This page collects calculated minimum direct gaps for 14 crystals that contain arsenic. The calculations used r2SCAN+rVV10 as implemented in VASP 6.6.1. The geometries used here were relaxed with r2SCAN in a separate step. Only the mean atomic mass is not a calculated value. It is derived from the formula.

| crystal | structure | mean atomic mass (u) | minimum direct gap (eV) |
|---|---|---|---|
| Al5GaAs2P4 | Cm | 39.9 | 1.9 |
| In2B3As5 | Imm2 | 63.7 | 0.4 |
| MgSiAs2 | I-42d | 50.6 | 1.5 |
| Zr2As3S12N | Pm | 44.8 | 1.4 |
| In3As2P | I-4m2 | 87.5 | 0.3 |
| Al2InSbAs2 | Imm2 | 73.4 | 0.9 |
| In2AsP | Pm | 83.9 | 0.5 |
| In5As3P2 | Imm2 | 86.1 | 0.4 |
| ZnSiAs2 | I-42d | 60.8 | 1.4 |
| AlGa3Sb2As2 | Pmm2 | 78.7 | 0.6 |
| AlInAs2 | R3m | 72.9 | 1.0 |
| Al4SbAs2P | P-42m | 51.3 | 0.9 |
| RuAs4 | P2_1/c | 80.2 | 0.5 |
| Zr2As3PS12 | Pm | 45.7 | 1.6 |

The minimum direct gap mostly runs against the mean atomic mass. A crystal whose mean atomic mass is higher usually has a smaller minimum direct gap. Compare AlGa3Sb2As2 and In2B3As5: the mean atomic mass of AlGa3Sb2As2 is higher (78.7 u against 63.7 u), while its minimum direct gap of 0.6 eV is larger than the 0.4 eV of In2B3As5. The minimum direct gap is largest for Al5GaAs2P4 and smallest for In3As2P, with values of 1.9 eV and 0.3 eV. The 6 crystals that contain indium have a mean minimum direct gap of 0.6 eV, the others one of 1.2 eV.